Computed band gaps of crystals that contain iodine

For 7 crystals that contain iodine, band gaps were computed with LDA (VWN), using FLEUR MaX-R8.1, and are collected below. For the structures, a prior rVV10 relaxation was used. The mean atomic mass follows from the formula alone and is not an output of the runs.

| crystal | band gap (eV) | mean atomic mass (u) |
|---|---|---|
| Mn2PI (P3m1) | 0.000 | 66.9 |
| CoI2 (CdI2 type) | 0.000 | 104.2 |
| YPbPI2 (P-6m2) | 0.596 | 116.2 |
| CdI2 (P6_3mc) | 1.933 | 122.1 |
| Pb3I5Br (P3m1) | 1.956 | 148.4 |
| CdI2 (P3m1) | 1.976 | 122.1 |
| CdI2 (R-3m) | 1.981 | 122.1 |

Set side by side, band gap and mean atomic mass mostly move in the same direction, a larger band gap going with a higher mean atomic mass. Not every pair follows the tendency. The band gap of CdI2 (R-3m) is larger than that of Pb3I5Br (1.981 eV versus 1.956 eV), while its mean atomic mass of 122.1 u is lower than the 148.4 u of Pb3I5Br.